Calculations with PBE in VASP 6.6.1 gave the formation energy and mean nearest-neighbour distance of the 9 crystals that contain selenium shown below. Mean atomic masses are taken from the formulas, not from the calculations.

```
crystal            mean atomic mass (u)  formation energy (eV/atom)  mean nearest-neighbour distance (Å)
Hg4Te2SeS (R3m)                  146.07                      −0.137                               2.7247
LaCeTa2Se2 (P4mm)                133.15                      −0.606                               2.8804
Pb2SeS (P-4m2)                   131.36                      −0.377                               2.9064
Pt3Te2Se4 (C2/m)                 128.48                      −0.377                               2.5730
Cd5Te3Se2 (Cm)                   110.28                      −0.516                               2.7422
MgHg3Sn2Se8 (C2)                 106.80                      −0.402                               2.6184
VGaCu4Se8 (C2)                    71.90                      −0.236                               2.3535
Cu6Te2SeS3 (P3m1)                 67.64                      −0.102                               2.3431
Fe2SeS (C222)                     55.68                      −0.196                               2.2699
```

No crystal in the table exceeds the mean nearest-neighbour distance of Pb2SeS, which is 2.9064 Å. None falls below that of Fe2SeS, which is 2.2699 Å. Where the mean nearest-neighbour distance is larger, the mean atomic mass is mostly higher too. Compare Pb2SeS and Hg4Te2SeS. The mean nearest-neighbour distance is larger for Pb2SeS (2.9064 Å) than for Hg4Te2SeS (2.7247 Å), while the mean atomic mass is lower for Pb2SeS (131.36 u) than for Hg4Te2SeS (146.07 u).